We calculated the density of states near the Fermi level and Fermi velocity of 10 crystals that contain titanium with LDA, using Elk. The results are listed below. The geometries used here come from earlier relaxations with r2SCAN. The mean atomic mass is not a calculated result. It follows directly from the formula.

| crystal | DOS within 0.2 eV of the Fermi level (states/eV per atom) | mean atomic mass (u) | mean Fermi velocity (×10⁵ m/s) |
|---|---|---|---|
| TiGe (P6_3/mmc) | 0.3 | 60.2 | 3.24 |
| TiWC (P3m1) | 0.4 | 81.2 | 2.19 |
| TiN (rock salt) | 0.4 | 30.9 | 7.09 |
| TiAlCuPt (F-43m) | 0.4 | 83.4 | 2.64 |
| TiH2 (fluorite) | 0.6 | 16.6 | 1.91 |
| TiMoC (P3m1) | 0.6 | 51.9 | 2.04 |
| TiMo3 (Immm) | 0.7 | 83.9 | 5.03 |
| TiAlCoCu (Pmm2) | 0.8 | 49.3 | 3.13 |
| TiNbC (P3m1) | 1.0 | 50.9 | 2.55 |
| TiMo (C2/m) | 1.2 | 71.9 | 3.46 |

Of all entries, TiN has the highest Fermi velocity (7.09 ×10⁵ m/s) and TiH2 the lowest Fermi velocity (1.91 ×10⁵ m/s). Knowing the Fermi velocity of a crystal in this table tells little about its mean atomic mass. The 3 crystals that contain carbon have a mean Fermi velocity of 2.26 ×10⁵ m/s, the others a mean of 3.79 ×10⁵ m/s.